# Minimum direct gaps for a set of crystals that contain gallium

Listed below are the minimum direct gaps of 14 crystals that contain gallium, as calculated in VASP with HSE03. Prior to these calculations, the crystal structures were relaxed with PBEsol. It should be kept in mind that the mean atomic mass follows from the formula and is therefore not an outcome of the calculations.

\begin{tabular}{lrrr}
\hline
crystal & structure & mean atomic mass (u) & minimum direct gap (eV) \\
\hline
MgGaInO4 & R3m & 39.0 & 3.619 \\
Ga2InP3 & I-4m2 & 57.9 & 1.948 \\
GaAlAs2 & I-42d & 61.6 & 1.935 \\
GaInP2 & P-4m2 & 61.6 & 1.664 \\
ScGaN2 & P4/mmm & 35.7 & 1.312 \\
GaIn2P3 & P3m1 & 65.4 & 1.262 \\
GaIn3N4 & Pm & 58.8 & 0.868 \\
AlGaBAs3 & P3m1 & 55.4 & 0.787 \\
Ga2InAs3 & I-4m2 & 79.8 & 0.758 \\
Ga3SbAs2 & I-4m2 & 80.1 & 0.732 \\
Ga2InSb3 & I-4m2 & 103.3 & 0.446 \\
AlGaInSb3 & P3m1 & 96.1 & 0.432 \\
GaInAs2 & R3m & 83.6 & 0.339 \\
GaIn4SbAs4 & I-4m2 & 95.0 & 0.153 \\
\hline
\end{tabular}

As a general tendency, rather than a rule, the crystals with a larger minimum direct gap are those with a lower mean atomic mass. Compared with AlGaBAs3, GaAlAs2 has the larger minimum direct gap (1.935 eV against 0.787 eV) and nevertheless the higher mean atomic mass (61.6 u against 55.4 u), contrary to the tendency. The mean minimum direct gap is 0.441 eV for the 4 crystals that contain antimony and 1.449 eV for those that do not. The minimum direct gap decreases monotonically along Ga2InP3 1.948 eV, Ga2InAs3 0.758 eV, Ga2InSb3 0.446 eV, a series in which one element descends a group of the periodic table. Among these crystals, the minimum direct gap is largest for MgGaInO4 (3.619 eV) and smallest for GaIn4SbAs4 (0.153 eV).